# Crystals of three elements and their minimum optical phonon frequency and formation energy

Calculations with LDA in SIESTA 5.4.2 gave the minimum optical phonon frequency and formation energy of 17 crystals of three elements. The table shows the results.

```
crystal,structure,min. optical phonon at Γ (cm⁻¹),formation energy (eV/atom)
AlCuO2,R3m,41.9,-1.93
Mg2SbBr,R3m,41.6,-0.67
Ga2SeS,R3m,65.2,-0.69
TaNbBi2,Imm2,81.6,0.45
ZnCdSe2,P3m1,34.6,-0.52
MoSeO6,P4/mmm,-237.8,-1.05
TaBO4,I4_1/amd,130.8,-3.29
Cd3Te2Se,Imm2,34.5,-0.37
ZnTlF3,cubic perovskite,85.5,-2.38
Sn4Se5S3,P3m1,-38.8,-0.26
HfTiB2,P2_1/m,159.5,-0.85
GePbC2,P-4m2,134.1,1.10
MgHgSe2,R3m,15.1,-0.75
Pb2NCl,P-4m2,-70.7,-0.22
GePbAs2,R3m,36.1,0.16
LiGa2Au,Heusler,125.1,-0.34
SiPbO3,cubic perovskite,158.4,-2.25
```

In this set, the minimum optical phonon frequency does not follow the formation energy in any clear way. In this table, the minimum optical phonon frequency of HfTiB2 is the highest, at 159.5 cm⁻¹. That of MoSeO6 is the lowest, at -237.8 cm⁻¹. A mean minimum optical phonon frequency of -21.2 cm⁻¹ holds for the 6 crystals that contain selenium. The other crystals have a mean minimum optical phonon frequency of 84.0 cm⁻¹.

The table lists imaginary frequencies as negative numbers. Any such mode means the structure is not stable as given.